**Calculated maximum zone-centre phonon frequency without LO shift and effective hole mass of crystals of space group I4/mcm**

PBEsol calculations in VASP give the maximum zone-centre phonon frequency without LO shift and effective hole mass of the 13 crystals of space group I4/mcm listed here.

| crystal | max. phonon at Γ, no LO shift (cm⁻¹) | hole mass (mₑ) |
|---|---|---|
| RbInTe2 | 183.03 | 0.68 |
| KInTe2 | 183.53 | 0.57 |
| CsInSe2 | 224.29 | 0.55 |
| KInSe2 | 228.52 | 0.78 |
| NaScTe2 | 258.71 | 0.53 |
| CsInS2 | 324.79 | 0.69 |
| InTlS2 | 329.98 | 0.50 |
| GaTlS2 | 369.57 | 0.61 |
| LaAlO3 | 756.32 | 1.36 |
| SrHfO3 | 827.39 | 2.25 |
| MgMnO3 | 871.53 | 2.32 |
| KHBr2 | 998.54 | 0.97 |
| SrBe2N2 | 1049.67 | 2.54 |

As a rule, where the effective hole mass is larger, the maximum zone-centre phonon frequency without LO shift is higher too. Against this tendency, RbInTe2 has a larger effective hole mass than InTlS2 (0.68 mₑ against 0.50 mₑ) and yet a lower maximum zone-centre phonon frequency without LO shift (183.03 cm⁻¹ against 329.98 cm⁻¹). The mean effective hole mass is 1.98 mₑ among the 3 crystals that contain oxygen and 0.84 mₑ among the rest. The effective hole mass ranges from 0.50 mₑ for InTlS2 to 2.54 mₑ for SrBe2N2.